### Crystals of three elements and their refractive index and effective hole mass

The table below covers 10 crystals of three elements. The refractive index and effective hole mass in it were calculated with PBEsol, using Quantum ESPRESSO. We took the structures as relaxed with PBE and then ran the calculations on them. The mean atomic mass is set by the formula alone, and the calculations don't enter into it.

```
crystal,mean atomic mass (u),long-wavelength refractive index,hole mass (mₑ)
KClO3 (R3m),24.5,1.5,3.3
TiSiC2 (P3m1),25.0,3.6,0.7
SiGeO4 (Cmmm),27.5,2.0,1.3
GaAlN2 (P3m1),31.2,2.3,0.6
KBrO3 (R3m),33.4,1.7,1.9
Al3AsP2 (P3m1),36.3,3.0,0.3
Mg4HfN4 (P-43m),36.9,2.4,1.2
KIO3 (R3m),42.8,1.9,0.7
ScInN2 (R-3m),46.9,3.1,0.4
Rb3BrCl2 (P-3m1),67.9,1.6,1.5
```

Among these crystals, KClO3 has the largest effective hole mass, 3.3 mₑ, while Al3AsP2 has the smallest, 0.3 mₑ. A crystal with a higher refractive index here usually has a smaller effective hole mass, though it isn't a strict rule. If you compare TiSiC2 with Al3AsP2, it goes against the trend. TiSiC2 has the higher refractive index (3.6 against 3.0), and still its effective hole mass (0.7 mₑ) is larger than that of Al3AsP2 (0.3 mₑ). The 3 crystals that contain potassium have a mean effective hole mass of 2.0 mₑ, and the rest have one of 0.9 mₑ.